Films with (11-20) faces: minimum direct gap, surface energy, ionisation energy and electron affinity

Below, minimum direct gap, surface energy, ionisation energy and electron affinity for 9 films with (11-20) faces. All of it was calculated in GPAW at the PBE level.

| crystal | crystal structure | film | minimum direct gap (eV) | surface energy (J/m²) | ionisation energy (eV) | electron affinity (eV) |
|---|---|---|---|---|---|---|
| Al2CO(11-20) | P-6m2 | 10.4 Å | 2.3 | 1.2 | 5.3 | 2.915 |
| AlInP2(11-20) | R3m | 12.1 Å | 1.6 | 0.7 | 5.4 | 4.008 |
| AlGa2SbP2(11-20) | P3m1 | 6.1 Å | 0.3 | 0.6 | 5.0 | 4.664 |
| YBiO3(11-20) | P3m1 | 7.5 Å | 2.8 | 0.4 | 4.4 | 1.729 |
| MgCdSe2(11-20) | P3m1 | 8.6 Å | 2.1 | 0.3 | 6.1 | 4.010 |
| Zn3Te2Se(11-20) | P3m1 | 4.3 Å | 2.4 | 0.2 | 5.5 | 3.183 |
| NaHClF(11-20) | R3m | 8.1 Å | 4.9 | 0.1 | 7.2 | 2.303 |
| CsNaF2(11-20) | R-3m | 3.8 Å | 4.7 | 0.1 | 5.7 | 1.000 |
| LiCuHBr(11-20) | R3m | 3.8 Å | 3.1 | 0.0 | 5.3 | 2.336 |

Minimum direct gap and electron affinity roughly move against each other: where the minimum direct gap is larger, the electron affinity is mostly smaller. Take MgCdSe2(11-20) and AlInP2(11-20): the minimum direct gap is larger for MgCdSe2(11-20) (2.1 eV against 1.6 eV), but the electron affinity is larger (4.010 eV against 4.008 eV). Averaged over the 3 crystals that contain aluminium, the minimum direct gap is 1.4 eV, against 3.3 eV for the rest. The minimum direct gap spans from AlGa2SbP2(11-20), at 0.3 eV, to NaHClF(11-20), at 4.9 eV.